Calculated density of states near the Fermi level and substitution energy of tin-doped crystals that contain tellurium

The following table gives the density of states near the Fermi level and substitution energy for 6 tin-doped crystals that contain tellurium. Every entry is the result of a PBE+D3(BJ) calculation performed with VASP 6.6.1.

```json
[
  {"crystal": "GaTe", "crystal structure": "P6_3/mmc", "defect": "Sn-doped, cell of 32 atoms", "DOS within 0.4 eV of the Fermi level (states/eV per atom)": 0.104, "substitution energy (eV)": 0.94},
  {"crystal": "Ga3InTe4", "crystal structure": "P3m1", "defect": "Sn-doped, cell of 32 atoms", "DOS within 0.4 eV of the Fermi level (states/eV per atom)": 0.110, "substitution energy (eV)": 0.66},
  {"crystal": "ZrHf2Te3Se3", "crystal structure": "P3m1", "defect": "Sn-doped, cell of 36 atoms", "DOS within 0.4 eV of the Fermi level (states/eV per atom)": 0.238, "substitution energy (eV)": 2.91},
  {"crystal": "NbW3Te8", "crystal structure": "Pm", "defect": "Sn-doped, cell of 48 atoms", "DOS within 0.4 eV of the Fermi level (states/eV per atom)": 0.375, "substitution energy (eV)": 2.82},
  {"crystal": "TiMoTe2S2", "crystal structure": "P3m1", "defect": "Sn-doped, cell of 24 atoms", "DOS within 0.4 eV of the Fermi level (states/eV per atom)": 0.391, "substitution energy (eV)": 3.21},
  {"crystal": "Bi8TeSe3", "crystal structure": "P3m1", "defect": "Sn-doped, cell of 48 atoms", "DOS within 0.4 eV of the Fermi level (states/eV per atom)": 0.448, "substitution energy (eV)": 0.24}
]
```

I have looked for a pattern linking density of states near the Fermi level and substitution energy in these data and found none that is clear. The highest substitution energy in the table belongs to Sn-doped TiMoTe2S2 and the lowest to Sn-doped Bi8TeSe3.

Each defect is taken as neutral, and atoms are exchanged with the pure elements when computing its energy.